## Calculated band gaps of crystals that contain phosphorus

We calculate the band gaps of 13 crystals that contain phosphorus with PBEsol+D3(BJ), using VASP, and collect the results in the table below. A relaxation with r2SCAN precedes these calculations and fixes the structures. The column for the mean atomic mass follows from each formula and needs no calculation.

```
crystal	structure	band gap (eV)	mean atomic mass (u)
Ga2InBi2P	P3m1	0.00	117.2
In7As6P	R3	0.00	91.7
Ga2InSb2P	P3m1	0.00	88.1
In5AsP4	Imm2	0.26	77.3
GaIn5SbP5	Pmm2	0.00	76.7
BaSrCuP2	Cmc2_1	0.00	70.1
CaCd2P2	P-3m1	0.77	65.4
AlGaIn2AsP3	Cm	0.78	61.8
Ga5AsP4	Imm2	1.33	54.7
Al2Ga2SbP3	Amm2	0.15	51.0
CuPS	Pnma	0.00	42.2
CuP2	P2_1/c	0.79	41.8
SiBPN4	R3	4.13	18.0
```

In most cases a larger band gap comes with a lower mean atomic mass. In5AsP4 departs from this tendency. Its band gap is larger than that of CuPS (0.26 eV against 0.00 eV), but its mean atomic mass is higher (77.3 u against 42.2 u).

Calculations of this kind leave open whether each crystal can actually be made, and some of the crystals exist only on paper.